### Calculated elastic constant C44, Young's modulus and bulk modulus of crystals that contain zirconium

The table below lists the elastic constant C44, Young's modulus and bulk modulus of 8 crystals that contain zirconium, calculated with r2SCAN in the unnamed code.

```
crystal	C44 (GPa)	Young's modulus (GPa)	bulk modulus (GPa)
Zr2GeSnO8 (I-42m)	45	201.64	217
ZrAlC2 (R-3m)	48	215.03	204
ZrHfSiC (P4/mmm)	76	244.47	157
ZrHf3N4 (Pm-3m)	128	412.00	278
Zr2TiNbN4 (P4/mmm)	135	410.99	282
ZrC (rock salt)	166	413.32	231
ZrTiC2 (P-3m1)	175	416.82	241
Zr3TaC4 (Pm-3m)	187	469.34	257
```

In general, the elastic constant C44 tends to be higher where the Young's modulus is higher, though not in every case. ZrHf3N4 goes against this trend. Its Young's modulus is higher than that of Zr2TiNbN4, 412.00 GPa against 410.99 GPa. Yet its elastic constant C44 is lower, 128 GPa against 135 GPa. Zr3TaC4 shows the highest elastic constant C44 in the table (187 GPa), while the lowest belongs to Zr2GeSnO8 (45 GPa).